### Computed electron affinity, ionisation energy and minimum direct gap for sheets that contain sulfur

For 20 sheets that contain sulfur, the electron affinity, ionisation energy and minimum direct gap were calculated with HSE06@PBE. The calculations were performed with GPAW 26.7.0, and the results are collected in the table. All calculations were performed on structures previously relaxed with PBE+D3(BJ).

| crystal | form | electron affinity (eV) | ionisation energy (eV) | minimum direct gap (eV) |
|---|---|---|---|---|
| ZnPS3 | 3 layers | 3.484 | 6.70 | 3.505 |
| WS2 | turned 180°, S over S | 3.512 | 5.71 | 2.477 |
| Ga4TeSe2S | 2 layers | 3.581 | 5.63 | 2.091 |
| WMo3S8 | single layer | 3.641 | 6.05 | 2.408 |
| ReSeS | 2 layers | 3.727 | 5.54 | 1.865 |
| WMoS4 | 3 layers | 3.824 | 5.41 | 2.101 |
| Au2WS4 | 2 layers | 3.934 | 5.48 | 1.847 |
| BiSbS2I2 | single layer | 4.240 | 6.68 | 2.568 |
| LaBiS2O | 2 layers | 4.399 | 5.42 | 1.017 |
| PtS2 | parallel, S over S | 4.473 | 6.60 | 2.258 |
| HgSbS3 | single layer | 4.672 | 6.85 | 2.190 |
| ZrHf2Se3S3 | single layer | 4.717 | 6.23 | 1.707 |
| Hf3SeS5 | 2 layers | 4.796 | 6.54 | 1.913 |
| ZrS2 | single layer | 4.845 | 6.94 | 2.876 |
| HfS2 | parallel, S over S | 4.862 | 6.87 | 2.945 |
| Zr2HfS6 | 2 layers | 4.904 | 6.89 | 2.205 |
| ZrHf2S6 | 4 layers | 4.918 | 6.85 | 2.542 |
| ZrHfS4 | 3 layers | 4.956 | 6.87 | 1.963 |
| Bi2S3 | turned 180°, S over S | 5.081 | 6.64 | 1.671 |
| In2S3 | 3 layers | 5.835 | 7.28 | 1.624 |

Where the ionisation energy is higher, the electron affinity is mostly larger too. An exception to this trend is ZnPS3: its ionisation energy is higher than that of LaBiS2O (6.70 eV vs 5.42 eV), yet its electron affinity is smaller (3.484 eV vs 4.399 eV).

A further exception is found for ZrS2 and Bi2S3: ZrS2 has the higher ionisation energy of the two (6.94 eV against 6.64 eV), yet its electron affinity (4.845 eV) is smaller than that of Bi2S3 (5.081 eV). The mean electron affinity amounts to 3.728 eV for the 4 crystals that contain tungsten and to 4.593 eV for all other crystals in the table.